Using GPAW 26.7.0 with PBEsol+D3(BJ)+ATM, we calculated the density and lattice parameter a of 10 crystals with the zinc-blende structure. Here are the numbers. The mean atomic mass in the table comes straight from the formula, not from the calculations.

\begin{tabular}{lrrr}
\hline
crystal & density (g/cm³) & a (Å) & mean atomic mass (u) \\
\hline
CuI & 6.14 & 5.91 & 95.2 \\
MgS & 2.13 & 5.60 & 28.2 \\
ZnSe & 5.50 & 5.58 & 72.2 \\
ZnS & 4.31 & 5.32 & 48.7 \\
HfN & 11.21 & 4.85 & 96.2 \\
BAs & 5.34 & 4.74 & 42.9 \\
GaN & 5.96 & 4.53 & 41.9 \\
BP & 3.06 & 4.50 & 20.9 \\
CrN & 5.35 & 4.34 & 33.0 \\
BN & 3.56 & 3.59 & 12.4 \\
\hline
\end{tabular}

On the whole, the mean atomic mass goes up with the density: where the density is higher, the mean atomic mass is mostly higher too. The trend does not hold for GaN and ZnS. The density is 5.96 g/cm³ for GaN and 4.31 g/cm³ for ZnS, while the mean atomic mass is 41.9 u for GaN, which is lower than the 48.7 u of ZnS. ZnS is the less dense of the two even though its atoms are heavier. The reason is that they take up more room, with a volume per atom of 18.77 Å³ against 11.66 Å³ for GaN. The same happens with BN and MgS. The density of BN, at 3.56 g/cm³, is higher than the 2.13 g/cm³ of MgS, but the mean atomic mass of BN is lower, at 12.4 u against 28.2 u. Why is MgS less dense than BN when its atoms are heavier? Each atom in MgS has 22.00 Å³ to itself, against 5.79 Å³ in BN, and that larger volume wins out. The highest density in the table belongs to HfN (11.21 g/cm³), and the lowest to MgS (2.13 g/cm³).